Elastic constant C44, shear modulus, density of states near the Fermi level and density in crystals that contain lanthanum

I ran PBEsol calculations in the unnamed code for 10 crystals that contain lanthanum, and the table collects the resulting elastic constant C44, shear modulus, density of states near the Fermi level and density.

```
crystal,C44 (GPa),shear modulus (GPa),DOS within 0.2 eV of the Fermi level (states/eV per atom),density (g/cm³)
LaFe2As2 (I4/mmm),84.1,63,0.727,7.98
La2CoO4 (I4/mmm),67.3,67,0.378,7.40
LaAl2N3 (P-3m1),65.7,73,0.251,5.87
LaAlGe (I4_1md),61.7,53,0.189,5.79
LaAuSi (P6_3mc),44.6,43,0.519,8.91
La2Ni2Sn (P4/mbm),42.5,31,0.735,7.94
LaAuSb2 (P4/nmm),34.5,34,0.297,9.51
La2BiTe (I4_1/amd),14.6,29,0.508,7.51
LaIrGe (I4_1md),14.1,23,0.540,10.12
LaScPb (I4/mmm),12.3,22,1.550,7.41
```

I see a general tendency for the elastic constant C44 to be higher when the shear modulus is higher. It is a tendency, not a law. LaAl2N3 and LaFe2As2 break the pattern. With 73 GPa, LaAl2N3 has the higher shear modulus (against 63 GPa for LaFe2As2), while its elastic constant C44 of 65.7 GPa is lower than the 84.1 GPa of LaFe2As2. If I sort the table by elastic constant C44, LaFe2As2 comes out on top at 84.1 GPa and LaScPb at the bottom at 12.3 GPa.